### Calculated volume per atom and formation energy for crystals of space group C2

Here we have 9 crystals of space group C2, and the table gives their volume per atom and formation energy as we calculate them with PBE+U in VASP 6.6.1.

| crystal | volume per atom (Å³) | formation energy (eV/atom) |
|---|---|---|
| Li4MnRuO6 | 9.2 | -2.04 |
| Li5Fe7O12 | 9.4 | -1.88 |
| VAg4OsO6 | 14.1 | -1.06 |
| Sr6Y2Fe4O15 | 15.6 | -2.80 |
| Sr7MnNi2O12 | 14.3 | -2.45 |
| SrFe2C2O7 | 15.6 | -2.00 |
| SrMnCuF7 | 13.3 | -2.91 |
| KCoGe3O8 | 16.8 | -1.96 |
| CsCoSi3O8 | 16.1 | -2.77 |

If we plot formation energy against volume per atom for these crystals, we get no clear pattern.